This table gives the formation energy and volume per atom of 10 crystals of space group Imm2 as calculated with PET-OMat-S in UPET.

```
crystal    formation energy (eV/atom)  volume per atom (Å³)
CdHg2S3                       -0.2952                26.689
Ti2CN                         -0.8187                10.275
Si5Ge4C                        0.1446                19.048
Ge2Sn3C                        0.3790                24.606
Zr3HfN4                       -1.7715                12.045
AlIn4P5                       -0.3060                25.159
HfVN2                         -1.2800                10.340
TiTa2W2C5                     -0.3714                10.742
TiMo3N2                       -0.5804                12.135
YSc2GaN4                      -1.3496                12.127
```

The formation energy and the volume per atom move mostly in the same direction: a higher formation energy usually goes with a larger volume per atom. Compare Ti2CN with Zr3HfN4: although Ti2CN has the higher formation energy, -0.8187 eV/atom as opposed to -1.7715 eV/atom, its volume per atom (10.275 Å³) is smaller than that of Zr3HfN4 (12.045 Å³). For the 5 crystals that contain nitrogen, the volume per atom averages 11.384 Å³. The others average 21.249 Å³. In the volume per atom column, the top value is found for CdHg2S3 and the bottom value for Ti2CN, 26.689 Å³ and 10.275 Å³ respectively.